# Calculated outward shift of the neighbours and maximum shift of a host atom of point defects in crystals that contain carbon

For 7 point defects in crystals that contain carbon, outward shift of the neighbours and maximum shift of a host atom were calculated with PET-OMat-S using UPET. The results are given below.

| crystal | crystal structure | defect | mean outward shift of neighbours (Å) | max. shift of a host atom (Å) |
|---|---|---|---|---|
| TiWSi3C5 | P3m1 | C vacancy (next to 1 Si and 3 Ti), cell of 39 atoms | -0.1 | 0.09 |
| TiNbC2 | P4/mmm | Ti-on-Nb antisite, cell of 32 atoms | 0.0 | 0.03 |
| TaNbVC3 | C2/m | C vacancy (next to 2 Nb, 1 Ta and 3 V), cell of 23 atoms | 0.1 | 0.13 |
| Si2GeC | Cmm2 | C vacancy (site 2 of 2), cell of 31 atoms | 0.1 | 0.54 |
| ZrTi3C3N | R3m | C vacancy (site 1 of 3), cell of 31 atoms | 0.1 | 0.10 |
| Al4C3 | R-3m | Al vacancy (site 2 of 2), cell of 27 atoms | 0.2 | 0.26 |
| WSiC2 | R3m | Si-on-C antisite (4-fold site), cell of 28 atoms | 0.4 | 0.64 |

Where the maximum shift of a host atom is larger, the outward shift of the neighbours is usually larger too. The C vacancy in TiWSi3C5 and the Ti-on-Nb antisite in TiNbC2 do not follow this tendency. The C vacancy in TiWSi3C5 has the larger maximum shift of a host atom (0.09 Å against 0.03 Å), but its outward shift of the neighbours is smaller (-0.1 Å against 0.0 Å). The largest maximum shift of a host atom in the table belongs to the Si-on-C antisite in WSiC2 (0.64 Å), the smallest to the Ti-on-Nb antisite in TiNbC2 (0.03 Å). The mean maximum shift of a host atom is 0.07 Å among the 3 crystals that contain titanium and 0.39 Å among the rest.